For 9 point defects in crystals that contain scandium, the table gives the defect formation energy, gap between filled and empty levels and maximum shift of a host atom as calculated with PBE in VASP.

```
crystal     crystal structure                                             defect  defect formation energy (eV)  gap between filled and empty levels (eV)  max. shift of a host atom (Å)
ScZnInO4                  R3m                Sc-on-In antisite, cell of 28 atoms                        −4.480                                     1.971                           0.06
ScAlIn4N6                  Cm  Al-on-In antisite (site 3 of 4), cell of 36 atoms                        −2.548                                     0.815                           0.24
YSc2GaN4                  R3m                 Sc-on-Y antisite, cell of 32 atoms                        −0.607                                     0.585                           0.09
Sc2AlInO6                  R3                       In vacancy, cell of 39 atoms                         7.064                                     0.313                           0.33
ScAlN2                   P3m1                  Cu interstitial, cell of 37 atoms                         4.013                                     0.122                           0.20
ScGaInN3                 P3m1                  Ga interstitial, cell of 25 atoms                         5.029                                     0.000                           0.44
Sc6GaIn2N9              P-31m          N vacancy (site 1 of 3), cell of 35 atoms                         2.038                                     0.000                           0.22
Sc4InN5                  Immm                   N interstitial, cell of 31 atoms                         3.519                                     0.000                           0.63
Sc6InN7                  Immm         Sc vacancy (site 3 of 3), cell of 27 atoms                         8.994                                     0.000                           0.16
```

As a tendency, crystals whose defect formation energy is higher have a smaller gap between filled and empty levels. An exception is the In vacancy in Sc2AlInO6: its defect formation energy is higher than that of the N vacancy in Sc6GaIn2N9 (7.064 eV against 2.038 eV), yet its gap between filled and empty levels is larger (0.313 eV against 0.000 eV).

All defects are taken as neutral, with energies for atoms exchanged with the pure elements.